Table of density and net spin moment per atom for crystals of space group I4/mmm

The table lists 7 crystals of space group I4/mmm with their density and net spin moment per atom. We calculate all values with PBEsol in VASP.

```
crystal,density (g/cm³),net moment per atom (μB)
Ca2CrCl2O2,3.466,0.57
Cs2FeCl4,3.755,0.57
Ba2Sc2MnO6,5.340,0.35
BaMnAsP,5.587,0.00
Co3N2,7.798,0.14
MnAlPd2,8.647,0.00
RuGe2,9.241,0.08
```

The density ranges from 3.466 g/cm³ for Ca2CrCl2O2 to 9.241 g/cm³ for RuGe2. The density and the net spin moment per atom tend to move in opposite directions. A higher density usually goes with a smaller net spin moment per atom. An exception is RuGe2 against BaMnAsP. Its density is higher (9.241 g/cm³ against 5.587 g/cm³), yet its net spin moment per atom is larger (0.08 μB against 0.00 μB).